Here we have 14 crystals that contain tungsten, and for each one the table lists the mean nearest-neighbour distance, formation energy and density, all calculated with rev-vdW-DF2 in VASP.

```
crystal,mean nearest-neighbour distance (Å),formation energy (eV/atom),density (g/cm³)
WMo3O8 (Pmm2),2.04,-2.079,7.2
WMo2O6 (P3m1),2.04,-2.076,7.6
VWMoS6 (Cm),2.38,-1.012,5.5
W3SeS5 (Cm),2.43,-0.897,7.9
Nb2WMoSe8 (Pmm2),2.56,-0.736,7.2
W2TeSe2S (P3m1),2.54,-0.491,9.0
ReW2MoSe8 (Pmm2),2.53,-0.474,8.7
TiWTe3Se (P3m1),2.69,-0.440,7.7
WGeSeS3 (P3m1),2.45,-0.394,6.1
WGeTe2S2 (P3m1),2.66,-0.178,7.1
W2Te3Se (Pmm2),2.67,-0.162,9.4
W2Te3Se (P3m1),2.68,-0.156,9.5
NbW3Te8 (Pmm2),2.74,-0.145,9.0
Re2W2Te7Se (P3m1),2.69,0.044,9.6
```

Broadly, crystals with a larger mean nearest-neighbour distance also have a higher formation energy, though not every pair follows this. Take Nb2WMoSe8 and WGeSeS3, though. The mean nearest-neighbour distance of Nb2WMoSe8 is larger, 2.56 Å to 2.45 Å, but its formation energy, at −0.736 eV/atom, is lower than the −0.394 eV/atom of WGeSeS3. Here the calculations say nothing about whether each crystal can be made. Some of them exist only on paper.